The table lists the band gap, density and formation energy of 11 crystals of space group I-4, which we calculate with PW91 in SIESTA.

```json
[
  {"crystal": "SrCaScVO6", "band gap (eV)": 1.5, "density (g/cm³)": 4.391, "formation energy (eV/atom)": -3.1411},
  {"crystal": "CaGa2Se4", "band gap (eV)": 2.3, "density (g/cm³)": 4.317, "formation energy (eV/atom)": -1.0302},
  {"crystal": "Si5GeN8", "band gap (eV)": 3.4, "density (g/cm³)": 3.790, "formation energy (eV/atom)": -0.9484},
  {"crystal": "ZnGa2Se4", "band gap (eV)": 1.4, "density (g/cm³)": 4.956, "formation energy (eV/atom)": -0.6829},
  {"crystal": "Ga2CdSe4", "band gap (eV)": 1.3, "density (g/cm³)": 5.036, "formation energy (eV/atom)": -0.6576},
  {"crystal": "AlIn2BN4", "band gap (eV)": 1.4, "density (g/cm³)": 5.808, "formation energy (eV/atom)": -0.6237},
  {"crystal": "Ga2HgSe4", "band gap (eV)": 1.0, "density (g/cm³)": 5.839, "formation energy (eV/atom)": -0.6151},
  {"crystal": "AlGaIn2N4", "band gap (eV)": 0.9, "density (g/cm³)": 5.836, "formation energy (eV/atom)": -0.5806},
  {"crystal": "AlIn4As5", "band gap (eV)": 0.0, "density (g/cm³)": 5.002, "formation energy (eV/atom)": -0.3223},
  {"crystal": "AlIn4Sb5", "band gap (eV)": 0.0, "density (g/cm³)": 5.133, "formation energy (eV/atom)": -0.1537},
  {"crystal": "AlIn2SbN4", "band gap (eV)": 0.3, "density (g/cm³)": 5.748, "formation energy (eV/atom)": -0.1494}
]
```

The table places Ga2HgSe4 at the top in density, with 5.839 g/cm³, and Si5GeN8 at the bottom, with 3.790 g/cm³. Where the formation energy is higher, the density is usually higher too.

AlIn4As5 and AlIn2BN4 run against this tendency: AlIn4As5 has the higher formation energy of the two (−0.3223 eV/atom against −0.6237 eV/atom), yet its density, 5.002 g/cm³, is lower than that of AlIn2BN4, 5.808 g/cm³. Splitting the table, we find a mean density of 5.505 g/cm³ for the 5 crystals that contain indium and of 4.721 g/cm³ for all others.